We calculated the density of states near the Fermi level and distance to the site's neighbours of 8 cadmium-doped crystals with BEEF-vdW in VASP and give the results in the table.

| crystal | crystal structure | defect | DOS within 0.4 eV of the Fermi level (states/eV per atom) | mean distance to neighbours (Å) |
|---|---|---|---|---|
| Al2Pt | antifluorite | Cd-doped, cell of 24 atoms | 0.394 | 2.713 |
| AlNi7 | Fm-3m | Cd-doped, cell of 32 atoms | 1.299 | 2.603 |
| AlNi | CsCl type | Cd-doped, cell of 32 atoms | 0.416 | 2.671 |
| Ti | hcp | Cd-doped, cell of 36 atoms | 1.325 | 2.939 |
| TiAlCu2 | Heusler | Cd-doped, cell of 32 atoms | 0.483 | 2.708 |
| GaFe3 | Cu3Au type | Cd-doped, cell of 32 atoms | 0.634 | 2.669 |
| CoSi2 | fluorite | Cd-doped, cell of 48 atoms | 0.338 | 2.637 |
| Fe | fcc | Cd-doped, cell of 27 atoms | 1.145 | 2.635 |

The densities of states near the Fermi level do not follow the distances to the site's neighbours in any clear way in these data. A similar distance to the site's neighbours does not mean a similar density of states near the Fermi level: Cd-doped CoSi2 and Cd-doped Fe have distances to the site's neighbours of 2.637 Å and 2.635 Å but densities of states near the Fermi level of 0.338 states/eV per atom and 1.145 states/eV per atom. The largest distance to the site's neighbours in the set belongs to Cd-doped Ti at 2.939 Å, the smallest to Cd-doped AlNi7 at 2.603 Å.